**Crystals of space group R3m: maximum zone-centre phonon frequency without LO shift and elastic constant C13**

The table below lists the maximum zone-centre phonon frequency without LO shift and elastic constant C13 of 10 crystals of space group R3m, calculated with PET-OMat-S in UPET.

```
crystal       max. phonon at Γ, no LO shift (cm⁻¹)  C13 (GPa)
HfSiC2                                      762.56      94.77
ScAlAs2                                     320.83      42.19
Be2Cd3S5                                    618.58      41.87
Al3Ga2Sb2As3                                357.55      27.16
Au3Pd3Sn2                                   143.22      91.26
Si5Ge3Sn3C5                                 746.95      54.97
Mg2Zn2CdS5                                  375.42      37.86
LiAlTe2                                     383.41      13.17
Mn2CoAuSb2                                  239.81      70.17
Mn2FeCuSb2                                  230.96      59.64
```

The highest elastic constant C13 in the table belongs to HfSiC2, with 94.77 GPa. The lowest belongs to LiAlTe2, with 13.17 GPa. The elastic constant C13 and the maximum zone-centre phonon frequency without LO shift show no clear relation in this table. Averaged over the 3 crystals that contain aluminium, the elastic constant C13 is 27.51 GPa, compared with 64.36 GPa for the remaining crystals.